# Calculated maximum atomic spin moment, volume per atom and band gap on the k-point mesh of crystals that contain oxygen

The following table summarises maximum atomic spin moment, volume per atom and band gap on the k-point mesh for 10 crystals that contain oxygen. The values were computed in VASP at the PBE+U level. Gaps under 0.1 eV are given as zero.

```
crystal     structure  max. spin moment of an atom (μB)  volume per atom (Å³)  gap on the k-point mesh (eV)
RbNiPO4        Pna2_1                               1.8                 15.93                          3.73
Eu2MnGe2O7    P-42_1m                               6.7                 15.82                          0.66
K3VGe2O7     P6_3/mmc                               1.9                 15.81                          1.83
CaCrOF4          Fdd2                               2.2                 14.82                          1.42
FeReO5           P4/n                               4.2                 14.20                          1.56
V2CoCuO7           C2                               2.7                 13.95                          0.68
KCrSn3O8           Cm                               3.0                 13.70                          1.48
Mn2Os2O9         Fdd2                               4.5                 13.07                          0.19
Sr3V4O9            C2                               1.9                 12.95                          1.56
CdFe2GeO5      P2_1/m                               3.8                 12.76                          1.21
```

A larger maximum atomic spin moment mostly goes with a smaller band gap on the k-point mesh. One departure from this is found for FeReO5 compared with V2CoCuO7. The maximum atomic spin moment is larger for FeReO5 (4.2 μB against 2.7 μB), but the band gap on the k-point mesh is larger (1.56 eV against 0.68 eV). Values of the band gap on the k-point mesh range from 0.19 eV for Mn2Os2O9 to 3.73 eV for RbNiPO4.